Listed here are 14 crystals that contain tantalum together with their density and Young's modulus, each obtained from a MACE-MPA-0 calculation in MACE 0.3.16.

| crystal | structure | density (g/cm³) | Young's modulus (GPa) |
|---|---|---|---|
| Hf2TaNiSi4 | Pm | 9.6 | 161 |
| Ta3Se2S2 | Cm | 9.8 | 151 |
| TaNb5N6 | P-6m2 | 9.3 | 466 |
| Ta5Co11 | P4mm | 12.6 | 209 |
| TaNbN2 | Fdd2 | 11.6 | 453 |
| TaNb2VO8 | P2/m | 6.2 | 164 |
| TaCu | C2/m | 13.2 | 107 |
| LaYTa2O8 | P2 | 7.4 | 150 |
| TaInB4 | Pmmm | 9.2 | 184 |
| Ti3TaNbRu5 | Pm | 10.2 | 150 |
| TaMo2N3 | R32 | 11.2 | 437 |
| TaRh3 | Cu3Au type | 13.7 | 385 |
| TaVP2 | Imm2 | 8.5 | 325 |
| Ta2NbAlCo8 | C2/m | 10.6 | 229 |

For the crystals listed, the Young's modulus and the density appear to be unrelated in any clear way. At 13.7 g/cm³, the density of TaRh3 is the highest listed here. The lowest value, 6.2 g/cm³, is that of TaNb2VO8. With Young's moduli of 161 GPa and 164 GPa, Hf2TaNiSi4 and TaNb2VO8 are almost alike in this respect, yet their densities of 9.6 g/cm³ and 6.2 g/cm³ are clearly apart.